This log entry collects the densities of states near the Fermi level of 9 crystals that contain ruthenium, calculated at the LAK level in VASP 6.6.1. For the structures, a prior PBEsol relaxation was used. Mean atomic mass comes from the chemical formula, not from the calculations.

```
crystal,structure,DOS within 0.2 eV of the Fermi level (states/eV per atom),mean atomic mass (u)
BaAl2RuO6,R32,0.09,39
Ca2TiRuO6,P4/mmm,0.11,33
Ru2B3,P6_3/mmc,0.18,47
TiAlNiRu,P4mm,0.31,59
TiRuPb2O6,P4/mmm,0.39,66
ZrNiRuSi2,I-4m2,0.41,61
Pd3PtRu2Si3,Amm2,0.50,89
Ba2RuO4,I4/mmm,0.57,63
Cu3Ru2,R-3m,0.74,79
```

Of all entries, Cu3Ru2 comes out with the highest density of states near the Fermi level (0.74 states/eV per atom) and BaAl2RuO6 with the lowest density of states near the Fermi level (0.09 states/eV per atom). Sorting by mean atomic mass roughly sorts by density of states near the Fermi level as well, with a higher mean atomic mass usually meaning a higher density of states near the Fermi level. Not every pair follows the tendency. The mean atomic mass of BaAl2RuO6 is higher than that of Ca2TiRuO6 (39 u versus 33 u), while its density of states near the Fermi level of 0.09 states/eV per atom is lower than the 0.11 states/eV per atom of Ca2TiRuO6.